# Crystals of space group Fd-3m compared by volume per atom and density

I run PBE calculations in VASP 6.6.1 for 10 crystals of space group Fd-3m, and the table shows the resulting volume per atom and density. The column with the mean atomic mass needs no calculation beyond the formula.

| crystal | volume per atom (Å³) | density (g/cm³) | mean atomic mass (u) |
|---|---|---|---|
| Au | 29.3 | 11.17 | 197.0 |
| WSn | 19.3 | 13.04 | 151.3 |
| AgW | 16.9 | 14.36 | 145.9 |
| Sn4Se | 31.9 | 5.78 | 110.8 |
| LiNd | 18.6 | 6.77 | 75.6 |
| Ge | 20.2 | 5.96 | 72.6 |
| FeSi | 11.8 | 5.92 | 42.0 |
| GaN | 11.9 | 5.83 | 41.9 |
| TlH4 | 10.8 | 6.39 | 41.7 |
| C | 13.2 | 1.51 | 12.0 |

The density ranges from 1.51 g/cm³ for C up to 14.36 g/cm³ for AgW. Crystals with a higher density mostly have a higher mean atomic mass as well, though not without exception. Against this tendency, TlH4 has a higher density than Sn4Se (6.39 g/cm³ against 5.78 g/cm³) and yet a lower mean atomic mass (41.7 u against 110.8 u). The atoms of Sn4Se are heavier, yet it is less dense than TlH4. The reason is that they take up more room, 31.9 Å³ per atom against 10.8 Å³, and density is the mean atomic mass divided by the volume per atom. Another exception comes from AgW and Au. The density of AgW is higher, at 14.36 g/cm³ compared with 11.17 g/cm³ for Au, but AgW still shows a mean atomic mass of 145.9 u, which is lower than the 197.0 u of Au. The lower density of Au comes from the room its atoms take up. They occupy 29.3 Å³ each, while those of AgW occupy 16.9 Å³, and this more than offsets the heavier atoms of Au.